**The formation energy, effective electron mass, mean nearest-neighbour distance and density of crystals that contain oxygen**

For 8 crystals that contain oxygen I calculated the formation energy, effective electron mass, mean nearest-neighbour distance and density with PBEsol, using the unnamed plane-wave code, and the following table sets out the results.

```
crystal         structure  formation energy (eV/atom)  electron mass (mₑ)  mean nearest-neighbour distance (Å)  density (g/cm³)
GeCO4                  P2                      -1.278               0.624                               1.4820            4.054
WMo3O12                P4                      -2.021               0.210                               1.8053            5.116
LiCuO                Cmme                      -1.058               0.458                               1.8151            3.944
LiAl5O8              Pmna                      -3.013               0.396                               1.8281            3.607
GaBiO3               C2/m                      -1.520               0.553                               1.9385            7.561
ScTaO4               Pnc2                      -3.247               1.381                               1.9491            6.950
ThSn2O6             P-31m                      -2.400               0.453                               2.1037            7.537
HfGeO3   cubic perovskite                      -2.143               0.273                               2.2010            7.393
```

I find the largest effective electron mass for ScTaO4, at 1.381 mₑ, and the smallest for WMo3O12, at 0.210 mₑ. In this set, the effective electron mass and the mean nearest-neighbour distance appear to vary independently of each other.